Here are 11 hafnium-doped crystals that contain oxygen with their distance to the site's neighbours and substitution energy. The values come from PBEsol calculations run in the unnamed code.

| crystal | crystal structure | defect | mean distance to neighbours (Å) | substitution energy (eV) |
|---|---|---|---|---|
| Ba3Nb2O8 | R-3m | Hf-doped, cell of 26 atoms | 1.9322 | 1.970 |
| Ba3V2O8 | R-3m | Hf-doped, cell of 26 atoms | 1.9324 | 2.020 |
| LaVO4 | P2_1/c | Hf-doped, cell of 24 atoms | 1.9673 | 1.246 |
| SrTa2O6 | P4/mmm | Hf-doped, cell of 36 atoms | 2.0621 | 0.834 |
| Ti2O3 | R-3c | Hf-doped, cell of 40 atoms | 2.0861 | 0.089 |
| ZrO2 | rutile | Hf-doped, cell of 24 atoms | 2.0866 | -0.175 |
| Ga2O3 | C2/m | Hf-doped, cell of 30 atoms | 2.0909 | -2.678 |
| CuScO2 | P6_3/mmc | Hf-doped, cell of 32 atoms | 2.0963 | 1.834 |
| Ca3InO | Pm-3m | Hf-doped, cell of 35 atoms | 2.1054 | 0.690 |
| YCuO2 | R-3m | Hf-doped, cell of 28 atoms | 2.1070 | 1.806 |
| LaAlO3 | R-3c | Hf-doped, cell of 40 atoms | 2.6072 | 4.102 |

There's no clear trend linking the distance to the site's neighbours to the substitution energy among these crystals. The distance to the site's neighbours ranges from 1.9322 Å for Hf-doped Ba3Nb2O8 up to 2.6072 Å for Hf-doped LaAlO3.